### Density, formation energy, lattice parameter a and band gap for a set of crystals of space group Pmc2_1 that contain phosphorus

The values of density, formation energy, lattice parameter a and band gap in this table are calculated, not measured. They come from PBE runs in VASP for 11 crystals of space group Pmc2_1 that contain phosphorus.

\begin{tabular}{lrrrr}
\hline
crystal & density (g/cm³) & formation energy (eV/atom) & a (Å) & band gap (eV) \\
\hline
Mo2AsP & 7.95 & -0.39 & 3.315 & 0.000 \\
TaNbP2 & 7.59 & -0.25 & 3.424 & 0.000 \\
FeCo2WP2 & 9.97 & -0.48 & 3.597 & 0.000 \\
Ta2NbP3 & 9.32 & -0.51 & 3.190 & 0.000 \\
AuPTeI & 6.73 & -0.01 & 3.838 & 0.000 \\
GaBP2 & 3.73 & -0.24 & 3.487 & 0.233 \\
GaInAsP & 4.83 & -0.29 & 4.128 & 0.300 \\
Ga2AsP & 4.58 & -0.37 & 3.966 & 0.823 \\
GaAlP2 & 3.16 & -0.52 & 3.886 & 1.453 \\
Al2AsP & 3.00 & -0.55 & 3.964 & 1.670 \\
GaPO4 & 4.70 & -1.72 & 2.758 & 2.552 \\
\hline
\end{tabular}

Where the band gap is larger, the density is mostly lower. Compare GaPO4 with GaBP2. The band gap of GaPO4 is larger, at 2.552 eV versus 0.233 eV. Its density, at 4.70 g/cm³ versus 3.73 g/cm³, is higher all the same. The 5 crystals that contain gallium have a mean band gap of 1.072 eV. The others have a mean of 0.278 eV.